Computed minimum direct gap and effective electron mass for crystals that contain silicon

We calculated the minimum direct gap and effective electron mass of 10 crystals that contain silicon with TASK, using GPAW 26.7.0. The results are given in the table. Before these calculations, the structures were relaxed with PBEsol. Mean atomic masses are taken from the formulas, not from the calculations.

<table>
<tr><th>crystal</th><th>mean atomic mass (u)</th><th>minimum direct gap (eV)</th><th>electron mass (mₑ)</th></tr>
<tr><td>TiNiSi (half-Heusler)</td><td>44.9</td><td>1.832</td><td>0.907</td></tr>
<tr><td>HfSi2SnO8 (Pmmm)</td><td>40.1</td><td>3.525</td><td>0.467</td></tr>
<tr><td>SiO2 (rutile)</td><td>20.0</td><td>7.772</td><td>0.466</td></tr>
<tr><td>MgSiSbN (P3m1)</td><td>47.0</td><td>1.391</td><td>0.438</td></tr>
<tr><td>Si4GePb (Imm2)</td><td>65.4</td><td>0.434</td><td>0.318</td></tr>
<tr><td>HfSi4C5 (I-4m2)</td><td>35.1</td><td>1.152</td><td>0.290</td></tr>
<tr><td>SiGeSnN4 (I2_12_12_1)</td><td>39.4</td><td>2.842</td><td>0.277</td></tr>
<tr><td>Si4GeSn (I-4m2)</td><td>50.6</td><td>0.667</td><td>0.248</td></tr>
<tr><td>SiGePbN4 (I2_12_12_1)</td><td>52.0</td><td>1.266</td><td>0.206</td></tr>
<tr><td>Cu2HgSiTe3S (Cm)</td><td>96.3</td><td>0.709</td><td>0.181</td></tr>
</table>

The minimum direct gap tends to be smaller in crystals whose mean atomic mass is higher. TiNiSi and HfSi4C5 go against this tendency. The mean atomic mass of TiNiSi is higher (44.9 u against 35.1 u), yet its minimum direct gap is larger (1.832 eV against 1.152 eV).

Calculations of this kind do not establish that all these crystals can be made. Some of them exist only on paper.